**Films with (100) faces: minimum direct gap, ionisation energy and electron affinity**

The table below gives the calculated minimum direct gap, ionisation energy and electron affinity of 14 films with (100) faces, obtained with LDA in GPAW. Before the calculations, the structures were relaxed using PBE.

```
crystal,crystal structure,film,minimum direct gap (eV),ionisation energy (eV),electron affinity (eV)
SiGe2Pb(100),Pmn2_1,8.4 Å,0.33,4.771,4.570
Te5Se(100),C2,5.8 Å,0.55,5.708,5.472
SrCdGeTe4(100),–,"13 Å, Te at the surface",0.57,5.537,5.000
Si2SnC3(100),Imm2,9.7 Å,0.62,5.387,5.097
LiP5(100),Pna2_1,10.5 Å,0.67,4.758,4.158
SiSn(100),Pmm2,"10.7 Å, H-capped",0.79,4.503,3.717
Mg5CdO6(100),C2/m,13.9 Å,0.96,4.775,3.821
Si(100),C2/m,"10.4 Å, H-capped",1.11,4.973,3.895
YTeF(100),P4/nmm,8.1 Å,1.34,5.206,3.870
GaInP2(100),Pmn2_1,8.1 Å,1.65,5.592,3.958
Al2O3(100),C2/m,5.8 Å,4.18,7.312,3.171
SiO2(100),rutile,16.9 Å,4.49,8.793,4.300
BaClF(100),P4/nmm,11.1 Å,4.91,6.358,1.445
KAlF4(100),I-4m2,11.0 Å,5.91,9.141,3.249
```

Of these crystals, KAlF4(100) has the largest minimum direct gap, at 5.91 eV, whilst SiGe2Pb(100) has the smallest minimum direct gap, at 0.33 eV. On the whole, the electron affinity is smaller where the minimum direct gap is larger. Not every pair fits. SiO2(100) has a minimum direct gap of 4.49 eV and SiSn(100) one of 0.79 eV, yet the electron affinity of SiO2(100) (4.300 eV) is larger than that of SiSn(100) (3.717 eV). The mean minimum direct gap is 4.05 eV for the 3 crystals that contain fluorine and 1.45 eV for the others.